The table below gives the Fermi velocity and lattice parameter a of 13 crystals with the rock-salt structure, all calculated with vdW-DF-cx in SIESTA 5.4.2.

| crystal | mean Fermi velocity (×10⁵ m/s) | a (Å) |
|---|---|---|
| CuSe | 8.0 | 5.15 |
| NaSi | 6.3 | 5.87 |
| NbC | 8.1 | 4.47 |
| LaSb | 5.3 | 6.48 |
| TaN | 9.8 | 4.39 |
| ZrN | 10.4 | 4.57 |
| VC | 4.8 | 4.14 |
| LaS | 7.3 | 5.85 |
| CdTe | 5.5 | 6.04 |
| YSe | 8.6 | 5.73 |
| LaTe | 7.0 | 6.43 |
| VN | 4.4 | 4.10 |
| TiN | 7.3 | 4.23 |

As far as this table goes, knowing the lattice parameter a of a crystal tells you little about its Fermi velocity.